Each row of the table is one of 9 point defects in crystals that contain fluorine. The columns hold change in volume per atom, distance to the site's neighbours and maximum gap near the Fermi level. These were obtained from calculations with PBE in CP2K 2026.2.

```
crystal  crystal structure                                                             defect  change in volume (%)  mean distance to neighbours (Å)  max. gap near the Fermi level (eV)
K2TiF6               P-3m1                                         Tl-doped, cell of 27 atoms                 2.508                           3.0271                                 4.1
PbF2              fluorite                                         Na-doped, cell of 24 atoms                -3.199                           2.6376                                 4.4
BaSrF4                R-3m                                         Ca-doped, cell of 24 atoms                -1.936                           2.5141                                 6.3
CdF2              fluorite                                         In-doped, cell of 24 atoms                 0.846                           2.2900                                 2.5
CaF2                I4/mmm  Lu-doped, +1% biaxial strain in the (001) plane, cell of 24 atoms                 0.985                           2.2894                                 6.5
LuSc2F9               Cmmm                                         Bi-doped, cell of 24 atoms                 6.666                           2.2679                                 5.7
NaYF4                 R-3m                                         Sc-doped, cell of 24 atoms                -3.032                           2.2057                                 5.9
YF3              ReO3 type                                         In-doped, cell of 32 atoms                -1.415                           2.1378                                 5.6
MgZnF4                Cmmm  Al-doped, −2% biaxial strain in the (001) plane, cell of 24 atoms                 0.980                           1.8573                                 4.2
```

The distance to the site's neighbours does not follow the maximum gap near the Fermi level in any clear way here. The maximum gap near the Fermi level is largest for Lu-doped CaF2 (6.5 eV) and smallest for In-doped CdF2 (2.5 eV).